The substitution energy and maximum atomic spin moment of point defects in crystals that contain palladium

Listed are 11 point defects in crystals that contain palladium with their substitution energy and maximum atomic spin moment, each calculated with PBEsol in VASP.

| crystal | crystal structure | defect | substitution energy (eV) | max. spin moment of an atom (μB) |
|---|---|---|---|---|
| Cs2PdBr4 | P4/mmm | S-doped, cell of 28 atoms | 2.1 | 0.43 |
| InPd5As | P4/mmm | Co-doped, cell of 28 atoms | 1.6 | 1.24 |
| CeMgPd | P-62m | In-doped, cell of 27 atoms | 1.1 | 0.67 |
| MnPd2 | Pnma | Co-doped, cell of 24 atoms | 1.1 | 3.77 |
| PdPtTe4 | P2/m | Mn-doped, cell of 24 atoms | 0.9 | 2.74 |
| Ni5Pd | C2/m | Ag-doped, cell of 36 atoms | 0.7 | 0.70 |
| CePd2Si2 | I4/mmm | Al-doped, −1.6% biaxial strain in the (001) plane, cell of 25 atoms | 0.7 | 0.18 |
| Co5Pd | R32 | Ru-doped, cell of 24 atoms | 0.7 | 1.77 |
| MnPdGe | P-62m | Mo-doped, cell of 27 atoms | 0.4 | 3.54 |
| K2PdCl4 | P4/mmm | Sb-doped, cell of 28 atoms | 0.2 | 0.31 |
| Fe6PdPt | P4/mmm | Ni-doped, cell of 32 atoms | -0.4 | 2.67 |

The maximum atomic spin moment of Co-doped MnPd2, 3.77 μB, is the largest in the table, and that of Al-doped CePd2Si2, 0.18 μB, is the smallest. In this table, the substitution energy and the maximum atomic spin moment show no clear connection.